The mean nearest-neighbour distance and band gap shown in the table for 14 crystals with the spinel structure are not measured but computed, using LDA as implemented in SIESTA. Unlike the other columns, the mean atomic mass is not computed from the calculations. It is fixed by the formula alone.

| crystal | mean nearest-neighbour distance (Å) | mean atomic mass (u) | band gap (eV) |
|---|---|---|---|
| Mg2SiO4 | 1.773 | 20.10 | 5.14 |
| Na2LiF4 | 1.967 | 18.42 | 0.00 |
| Co2NiS4 | 2.146 | 43.54 | 0.00 |
| MgTi2O4 | 1.964 | 26.29 | 0.00 |
| ZnAl2S4 | 2.339 | 35.37 | 2.31 |
| Mg2GeO4 | 1.865 | 26.46 | 3.17 |
| MgGa2O4 | 1.971 | 32.54 | 3.38 |
| MgCr2S4 | 2.372 | 36.65 | 0.41 |
| LiAu2F4 | 1.986 | 68.12 | 0.00 |
| ZnNi2O4 | 1.919 | 35.25 | 0.00 |
| Al2CdSe4 | 2.562 | 68.89 | 1.52 |
| Al2CdS4 | 2.422 | 42.09 | 2.46 |
| MgIn2Se4 | 2.625 | 81.40 | 0.80 |
| CdAl2O4 | 1.952 | 32.91 | 2.90 |

A general trend links the two properties, in that a higher mean atomic mass usually comes with a larger mean nearest-neighbour distance. A counterexample is provided by Mg2GeO4, whose mean atomic mass of 26.46 u is higher than the 18.42 u of Na2LiF4, while its mean nearest-neighbour distance (1.865 Å) is nevertheless smaller than the 1.967 Å of Na2LiF4.